This table brings together 14 crystals of three elements and their elastic constant C13, longitudinal speed of sound and product of resistivity and mean free path. The numbers come from PBEsol calculations run in VASP 6.6.1.

| crystal | C13 (GPa) | longitudinal speed of sound (km/s) | resistivity × mean free path (×10⁻¹⁶ Ω m²) |
|---|---|---|---|
| Ti3CN2 (P-3m1) | 164.83 | 10.234 | 7.70 |
| GaCuAg (P3m1) | 79.74 | 4.071 | 7.88 |
| WSiC2 (P-4m2) | 177.23 | 6.153 | 7.45 |
| ScHfAl (P4/nmm) | 47.60 | 4.098 | 18.41 |
| InNi2Cu (P4/mmm) | 140.71 | 5.186 | 15.41 |
| Rh2WMo (P4/mmm) | 206.03 | 6.168 | 7.51 |
| Ta2Si3Ge (P4mm) | 100.09 | 6.188 | 13.22 |
| TaWN (P3m1) | 289.78 | 5.266 | 6.38 |
| TiAl2Cu (P4/mmm) | 88.96 | 6.968 | 13.08 |
| HfNiGe (P6_3mc) | 96.60 | 5.046 | 41.96 |
| LiAlSi (P4/nmm) | 20.43 | 6.230 | 44.13 |
| SrFe2P2 (I4/mmm) | 66.12 | 5.799 | 18.12 |
| TaNbAg2 (P4/mmm) | 148.82 | 4.313 | 6.75 |
| YOs2Si2 (I4/mmm) | 139.59 | 5.345 | 11.21 |

The product of resistivity and mean free path ranges from 6.38 ×10⁻¹⁶ Ω m² for TaWN up to 44.13 ×10⁻¹⁶ Ω m² for LiAlSi. If you sort the crystals by elastic constant C13, the product of resistivity and mean free path generally falls as you go, if not at every single step. Not all crystals follow this pattern. The elastic constant C13 is higher for InNi2Cu (140.71 GPa) than for GaCuAg (79.74 GPa), whereas the product of resistivity and mean free path of InNi2Cu (15.41 ×10⁻¹⁶ Ω m²) is larger than that of GaCuAg (7.88 ×10⁻¹⁶ Ω m²). Comparing Rh2WMo with TaNbAg2 gives a further exception. Although Rh2WMo has the higher elastic constant C13 of the two (206.03 GPa versus 148.82 GPa), its product of resistivity and mean free path is larger: 7.51 ×10⁻¹⁶ Ω m² for Rh2WMo and 6.75 ×10⁻¹⁶ Ω m² for TaNbAg2. If we split the table, the 3 crystals that contain aluminium come to a mean product of resistivity and mean free path of 25.21 ×10⁻¹⁶ Ω m², against 13.05 ×10⁻¹⁶ Ω m² for all others.